Table of Poisson's ratio, bulk modulus, formation energy and transverse speed of sound, calculated with PET-MAD-S 1.6 in UPET 0.3.1, covering 14 crystals of space group Pm.

```
crystal         Poisson's ratio  bulk modulus (GPa)  formation energy (eV/atom)  transverse speed of sound (km/s)
Sn2Te2SeS                0.2959                  22                     -0.2414                             1.361
ZnHg3Te2Se2              0.3443                  43                     -0.3179                             1.433
Pd2Te2SeS                0.3012                  52                     -0.3129                             1.807
Al7Ga2InSb6As4           0.2670                  56                     -0.3475                             2.618
AlIn5As4P2               0.2957                  61                     -0.4086                             2.388
Al4In2As5P               0.2730                  65                     -0.5330                             2.863
InBSbAs                  0.3032                  70                      0.2154                             2.321
AlGa5As3P3               0.2430                  71                     -0.5039                             3.145
Ga5In3C6                 0.2829                 109                      0.6696                             2.978
HfTiSiGe                 0.2432                 130                     -0.7353                             3.124
Si3CN4                   0.1997                 140                     -0.4925                             5.931
Pd2Pt2Si3Ge              0.3087                 155                     -0.5770                             2.570
Al2Ga3InN6               0.2648                 188                     -0.8629                             4.381
HfTaC2                   0.2320                 237                     -0.9512                             3.375
```

In crystals whose Poisson's ratio is higher, the transverse speed of sound is mostly lower. Against the trend, Pd2Pt2Si3Ge has a transverse speed of sound of 2.570 km/s, higher than the 1.361 km/s of Sn2Te2SeS, even though its Poisson's ratio of 0.3087 is higher than the 0.2959 of Sn2Te2SeS. The 3 crystals that contain selenium have a mean Poisson's ratio of 0.3138, the others one of 0.2648.